The table lists maximum gap near the Fermi level and maximum atomic spin moment for 8 point defects in crystals that contain zirconium. All values were obtained from HSE06 calculations in the unnamed code. All structures had previously been relaxed at the PBE level.

\begin{tabular}{lrrrr}
\hline
crystal & crystal structure & defect & max. gap near the Fermi level (eV) & max. spin moment of an atom (μB) \\
\hline
ZrZnF6 & Fm-3m & Zr vacancy, cell of 31 atoms & 6.20 & 0.4 \\
ZrHf3O8 & P1 & Hf vacancy (site 1 of 3), cell of 23 atoms & 2.94 & 0.8 \\
ZrHfSi2O8 & Pm & Si vacancy (site 2 of 2), cell of 23 atoms & 2.66 & 1.2 \\
Zr3TiO8 & I-42m & Li interstitial, cell of 25 atoms & 3.33 & 0.7 \\
ZrCdSeC & P3m1 & Ta-doped, cell of 36 atoms & 1.04 & 0.1 \\
Zr2HfTiO8 & Pm & Cu-doped, cell of 48 atoms & 2.50 & 0.8 \\
ZrTi2Pb3O9 & Cmm2 & Sb-doped, cell of 30 atoms & 1.50 & 0.1 \\
ZrO2 & P2\_1/c & 25\% Ta & 3.90 & 0.3 \\
\hline
\end{tabular}

In this set, maximum atomic spin moment and maximum gap near the Fermi level appear unrelated. The largest maximum gap near the Fermi level in the table belongs to the Zr vacancy in ZrZnF6 (6.20 eV), the smallest to Ta-doped ZrCdSeC (1.04 eV).